The following table contains calculated effective hole mass and band gap for 15 crystals of three elements. The calculations used PBE as implemented in GPAW 26.7.0. These calculations used structures relaxed in advance with r2SCAN.

```
crystal   structure  hole mass (mₑ)  band gap (eV)
Al3Sb2As      I-4m2           0.185          0.942
Al4GaAs5         Cm           0.211          1.449
Be4HgTe5        I-4           0.272          1.976
Mg4HgTe5        I-4           0.360          1.601
LiAsSe2        C2/m           0.368          0.406
PbHCl        P4/nmm           0.414          1.714
CaAl2C2       P-3m1           0.475          0.804
MgGeO2         R-3m           0.502          0.939
MgPbSe2      P6_3mc           0.556          1.283
MgZn3O4          Pm           0.653          1.337
CsCu2I3        Cmcm           1.381          2.140
Si3CO8           P3           1.686          6.338
Mg3Al2S6         R3           2.078          2.918
ZnGeO3          R3c           2.440          1.765
Cu2AgBr3       Cmcm           8.162          0.769
```

The effective hole mass ranges from 0.185 mₑ for Al3Sb2As to 8.162 mₑ for Cu2AgBr3. The values show no systematic dependence of the effective hole mass on the band gap. Compared with measurement, the band gaps from PBE are typically too small.